Calculated Fermi velocity and density of states near the Fermi level for crystals with the zinc-blende structure

For 9 crystals with the zinc-blende structure I calculated the Fermi velocity and density of states near the Fermi level with LDA, using Elk, and collected the results in the table below. Before these calculations, the structures had been relaxed with a different method, PBEsol. The mean atomic mass isn't a calculated result. It follows directly from the chemical formula.

| crystal | mean Fermi velocity (×10⁵ m/s) | DOS within 0.2 eV of the Fermi level (states/eV per atom) | mean atomic mass (u) |
|---|---|---|---|
| NbC | 5.33 | 0.5 | 52 |
| CoSi | 5.84 | 0.5 | 44 |
| NbP | 2.93 | 1.0 | 62 |
| NbN | 3.90 | 0.7 | 53 |
| HfN | 7.35 | 0.3 | 96 |
| TaN | 3.98 | 0.6 | 97 |
| TaC | 6.84 | 0.4 | 96 |
| MoN | 4.07 | 1.0 | 55 |
| GePb | 8.40 | 0.2 | 140 |

There is a general tendency for the density of states near the Fermi level to be lower when the Fermi velocity is higher, but it is a tendency, not a strict rule. For MoN and NbN, the Fermi velocity is 4.07 ×10⁵ m/s and 3.90 ×10⁵ m/s, and the density of states near the Fermi level is 1.0 states/eV per atom and 0.7 states/eV per atom. Here the crystal with the higher Fermi velocity has the higher density of states near the Fermi level, against the tendency.